# Table of volume per atom and band gap for crystals of two elements

Listed are 20 crystals of two elements with their volume per atom and band gap, as calculated in GPAW with PBE+D3.

```
crystal    structure  volume per atom (Å³)  band gap (eV)
CsBr       CsCl type                 42.34          4.249
Sb2S3           R-3m                 24.50          0.387
Cu2Se           R-3m                 19.85          0.585
Bi2Se3          R-3m                 28.94          0.201
CaS        rock salt                 22.85          2.361
CO2           P6_222                  8.18          6.188
SiSe2           Ibam                 28.48          1.587
ZnO      zinc blende                 12.18          0.647
LiAg2          P-3m1                 15.98          0.000
ZnAu            R-3m                 15.87          0.000
CeC        rock salt                 17.10          0.000
CeP        rock salt                 23.78          0.000
MgCu2    cubic Laves                 13.82          0.000
Si3P4         P6_3/m                 21.63          0.000
CdTe     zinc blende                 34.38          0.741
GaAs            R-3m                 23.80          0.225
LaIn3     Cu3Au type                 26.60          0.000
AlN      zinc blende                 10.58          3.301
GaS         P6_3/mmc                 22.17          1.511
CeS        rock salt                 22.46          0.000
```

The largest volume per atom was found for CsBr, at 42.34 Å³. The smallest volume per atom was that of CO2, at 8.18 Å³. No clear relation between volume per atom and band gap was found in this table.